### Computed elastic constant C44 and density for crystals that contain silicon

Each row is one of 14 crystals that contain silicon, and the columns give its elastic constant C44 and density as calculated with SevenNet-0 using SevenNet 0.13.0.

```
crystal	structure	C44 (GPa)	density (g/cm³)
Ti5Pt5Si2Ge3	R3m	18.45	9.364
CoPdRu2Si2	P-6m2	41.75	8.987
TiPd3Si8	Pm-3m	0.44	4.885
HfTiSiGeO8	I-4m2	58.01	5.734
Co3Pd3Si2Ge	P-6	57.86	8.897
BeFeCoSi	F-43m	78.01	6.482
TaSi3Ge4	P-43m	12.99	5.030
HfSi5C6	P3m1	44.58	4.788
LaAuSi	I4_1md	20.81	8.569
CoRuSi4	P4/mmm	37.08	5.409
Mg2HfSiO6	R3	69.36	5.657
IrSi2	fluorite	11.21	8.790
MgSiN2	I-42d	146.34	3.088
NiPdSiGe	P4mm	17.28	7.947
```

In this table, density and elastic constant C44 show no clear relation. Start with the extremes: the density is highest for Ti5Pt5Si2Ge3, at 9.364 g/cm³, and lowest for MgSiN2, at 3.088 g/cm³.